Below you will find density and lattice parameter a of 14 crystals of space group Fm-3m that contain copper. The numbers come from EAM calculations run in LAMMPS. Keep in mind that the mean atomic mass is taken from the formula rather than calculated.

```
crystal	density (g/cm³)	a (Å)	mean atomic mass (u)
CuPt7	20.5	7.74	178.6
CuW3	16.7	6.26	153.8
Cu3Pt	13.3	5.77	96.4
Cu6AuPt	13.0	7.34	96.7
Cu7W	10.6	7.32	78.6
Cu7Pd	9.3	7.32	68.9
Ni7Cu	8.9	7.06	59.3
NiCu7	8.9	7.22	62.9
CoCu3	8.5	5.80	62.4
NiCu3	8.4	5.83	62.3
AlCu7	7.9	7.35	59.0
Fe7Cu	7.9	7.26	56.8
AlCu3	6.8	5.96	54.4
Al7Cu	3.3	8.00	31.6
```

We could not find any clear link between density and lattice parameter a in these results. Al7Cu comes out on top for lattice parameter a with 8.00 Å, while Cu3Pt sits at the bottom with 5.77 Å.